Crystals that contain aluminium and their calculated Poisson's ratio, Debye temperature, estimated Vickers hardness and elastic constant C33

This table gathers calculated values of the Poisson's ratio, Debye temperature, estimated Vickers hardness and elastic constant C33 for 19 crystals that contain aluminium. All of them come from SevenNet-l3i5+D3(BJ) calculations run in SevenNet 0.13.0.

| crystal | structure | Poisson's ratio | elastic Debye temperature (K) | estimated Vickers hardness (GPa) | C33 (GPa) |
|---|---|---|---|---|---|
| AlIn2Sb3 | P3m1 | 0.36 | 166 | 2 | 67.1 |
| InAlSb2 | I-42d | 0.36 | 181 | 2 | 62.4 |
| AlIn2As3 | P3m1 | 0.32 | 243 | 4 | 102.1 |
| AlInAs2 | I-42d | 0.31 | 262 | 4 | 85.8 |
| Al4SbAs3 | P3m1 | 0.32 | 300 | 4 | 115.0 |
| GaAlAs2 | P3m1 | 0.32 | 292 | 4 | 131.7 |
| AlAs | wurtzite | 0.32 | 333 | 4 | 136.3 |
| Al2In3As3P2 | R3m | 0.30 | 291 | 4 | 113.6 |
| Al4GaAs4P | I-4 | 0.32 | 340 | 5 | 102.8 |
| Al4As3P | P3m1 | 0.32 | 364 | 5 | 142.4 |
| AlIn2P3 | P3m1 | 0.27 | 331 | 5 | 129.3 |
| AlInP2 | I-42d | 0.28 | 361 | 5 | 99.4 |
| Al2AsP | P-4m2 | 0.32 | 411 | 5 | 121.0 |
| Al4GaAsP4 | I-4 | 0.31 | 438 | 6 | 122.4 |
| GaAlP2 | P3m1 | 0.30 | 431 | 6 | 176.5 |
| Al4GaP5 | I-4 | 0.30 | 476 | 6 | 126.2 |
| AlIn2N3 | P3m1 | 0.32 | 436 | 9 | 279.1 |
| Al5GaN6 | R3 | 0.26 | 822 | 17 | 361.3 |
| Al5GaN6 | P31m | 0.26 | 822 | 17 | 364.2 |

- Of the crystals in the table, Al5GaN6 (P31m) has the highest elastic constant C33, at 364.2 GPa, and InAlSb2 the lowest elastic constant C33, at 62.4 GPa.
- Across the table, crystals with a higher elastic constant C33 mostly have a higher Debye temperature as well, although the link is not strict.
- The comparison between GaAlAs2 and AlInP2 departs from this pattern, since GaAlAs2 has the higher elastic constant C33, 131.7 GPa against 99.4 GPa, while its Debye temperature is lower, 292 K against 361 K.